### Computed surface energy and mean nearest-neighbour distance of films with (110) faces that contain molybdenum

The values of surface energy and mean nearest-neighbour distance in the table come from PET-OMAD-S calculations in UPET 0.3.1 on 8 films with (110) faces that contain molybdenum.

| crystal | crystal structure | film | surface energy (J/m²) | mean nearest-neighbour distance (Å) |
|---|---|---|---|---|
| W6Mo(110) | C2/m | 8.7 Å | 3.7 | 2.62 |
| Ta2W2Mo3(110) | C2/m | 13.1 Å | 3.4 | 2.66 |
| TaWMo(110) | I4mm | 4.5 Å | 3.0 | 2.57 |
| Mo6C5(110) | C2/m | 8.8 Å | 2.2 | 2.02 |
| WMoN2(110) | Pmm2 | 5.0 Å | 1.8 | 2.06 |
| TaMo2SbN2(110) | P4mm | 6.5 Å | 1.2 | 2.05 |
| IrMoO5(110) | Amm2 | 6.8 Å | 1.1 | 1.79 |
| ZnMoO4(110) | P2/c | 3.6 Å | 0.6 | 1.79 |

Where the surface energy is higher, the mean nearest-neighbour distance is usually larger too. One exception involves W6Mo(110) and Ta2W2Mo3(110). The surface energy of W6Mo(110) is higher (3.7 J/m² against 3.4 J/m²), but its mean nearest-neighbour distance is smaller (2.62 Å against 2.66 Å).